For 11 crystals that contain rubidium, the mean nearest-neighbour distance and minimum direct gap given below were calculated with vdW-DF-cx using SIESTA. The mean atomic mass is not a result of the calculations. It follows from the formula. Whether every crystal listed here can actually be made is not settled by these calculations, and some are purely hypothetical.

| crystal | structure | mean nearest-neighbour distance (Å) | minimum direct gap (eV) | mean atomic mass (u) |
|---|---|---|---|---|
| Rb2Ni3S4 | Fmmm | 2.458 | 0.78 | 52.8 |
| Rb2Ti2Au2PN3 | Fmm2 | 2.158 | 0.87 | 73.4 |
| RbCdHCO3 | P-6m2 | 1.707 | 1.10 | 37.0 |
| Rb5NaSe3 | P-62m | 3.155 | 1.11 | 76.4 |
| Rb2TeI6 | Fm-3m | 3.217 | 1.29 | 117.8 |
| RbTiCuN2 | P-4m2 | 2.199 | 1.32 | 45.0 |
| RbLaMgMoO6 | F-43m | 2.111 | 1.98 | 44.1 |
| Rb2TiCl6 | Fm-3m | 2.606 | 2.11 | 47.9 |
| Rb2SeCl6 | Fm-3m | 2.700 | 2.40 | 51.4 |
| RbH | rock salt | 3.000 | 2.95 | 43.2 |
| RbBr | rock salt | 3.449 | 4.55 | 82.7 |

Crystals with a higher mean atomic mass mostly have a larger mean nearest-neighbour distance as well. Rb2Ti2Au2PN3 and RbH go against this tendency: Rb2Ti2Au2PN3 has the higher mean atomic mass (73.4 u against 43.2 u), yet its mean nearest-neighbour distance, 2.158 Å, is smaller than that of RbH, 3.000 Å.